Let us work through a set of 11 crystals of space group Pm that contain nitrogen. Their band gaps were calculated with Quantum ESPRESSO at the PBE level and are listed below. Before these calculations, the crystal structures had been relaxed with PBEsol. The mean atomic mass listed here follows from the formula and does not depend on the calculations.

\begin{tabular}{lrr}
\hline
crystal & band gap (eV) & mean atomic mass (u) \\
\hline
Al2GaBN4 & 3.72 & 23.8 \\
Al2GaN3 & 3.17 & 27.6 \\
Si3Ge3N8 & 3.34 & 29.6 \\
V3Ga3N8 & 0.66 & 33.9 \\
SiGe5N8 & 2.58 & 35.9 \\
SiGeSnN4 & 1.75 & 39.4 \\
GaAs2N3 & 0.00 & 43.6 \\
ScGa2InN4 & 1.63 & 44.4 \\
GeSn2N4 & 0.56 & 52.3 \\
ZrHf2CN2 & 0.00 & 81.4 \\
La8Se3S3N4 & 1.00 & 83.4 \\
\hline
\end{tabular}

The mean atomic mass alone does not settle the band gap. For GaAs2N3 and ScGa2InN4, the mean atomic mass is 43.6 u and 44.4 u, nearly equal, but the band gap is 0.00 eV and 1.63 eV. In most rows, the band gap is smaller when the mean atomic mass is higher. This is a tendency rather than a strict rule. Compare La8Se3S3N4 and GaAs2N3. La8Se3S3N4 has the higher mean atomic mass, 83.4 u against 43.6 u. But its band gap, 1.00 eV, is larger than the 0.00 eV of GaAs2N3. A further exception is found with SiGeSnN4 and V3Ga3N8. Of the two, SiGeSnN4 has the higher mean atomic mass, 39.4 u compared with 33.9 u for V3Ga3N8, but its band gap is larger, at 1.75 eV against 0.66 eV. The 3 crystals that contain silicon have a mean band gap of 2.56 eV. For the others, the mean is 1.34 eV.

With PBE, calculated band gaps usually come out smaller than the measured ones.